**Defect formation energy and maximum shift of a host atom, point defects in crystals that contain carbon**

Table lists 14 point defects in crystals that contain carbon with defect formation energy and maximum shift of a host atom, calculated with MACE-MPA-0 in MACE 0.3.16.

| crystal | crystal structure | defect | defect formation energy (eV) | max. shift of a host atom (Å) |
|---|---|---|---|---|
| Si4Ge3C | Amm2 | H interstitial, cell of 33 atoms | -0.7 | 1.1 |
| GePbC2 | P3m1 | C-on-Ge antisite (site 2 of 2), cell of 32 atoms | 2.3 | 0.5 |
| Ta2Nb3CN4 | Cm | Nb vacancy (next to 3 C and 3 N), cell of 29 atoms | 3.1 | 0.2 |
| Ta2NbVC4 | Pmm2 | Nb-on-C antisite (site 4 of 4), cell of 32 atoms | 4.6 | 0.7 |
| GeC | P6_3mc | Ge vacancy (site 1 of 2), cell of 31 atoms | 4.9 | 0.2 |
| Nb3P2C | R32 | C-on-P antisite, cell of 24 atoms | 1.8 | 0.2 |
| TiSi4C5 | P3m1 | C vacancy (site 3 of 5), cell of 39 atoms | 1.0 | 0.1 |
| Si4SnC5 | Cm | Sn interstitial, cell of 31 atoms | 10.1 | 1.4 |
| Si5Ge2SnC4 | Cm | Si-on-C antisite (site 2 of 4), cell of 24 atoms | 0.8 | 0.8 |
| Zr3HfCN3 | R3m | N vacancy (site 1 of 3), cell of 31 atoms | 3.3 | 0.0 |
| Nb2Mo2CN3 | P3m1 | C-on-N antisite (site 2 of 3), cell of 32 atoms | 0.5 | 0.0 |
| Nb4P3C | P3m1 | Nb vacancy (site 6 of 8), cell of 47 atoms | 1.8 | 0.2 |
| Zr4Hf4C3N5 | Cm | Zr vacancy (site 2 of 4), cell of 31 atoms | 4.3 | 0.1 |
| NbC | rock salt | Nb vacancy, cell of 53 atoms | 3.5 | 0.0 |

Range of defect formation energy: from -0.7 eV for the H interstitial in Si4Ge3C to 10.1 eV for the Sn interstitial in Si4SnC5. Maximum shift of a host atom versus defect formation energy: no discernible pattern. All defects are neutral, and defect energies are given for exchange of atoms with the pure elements.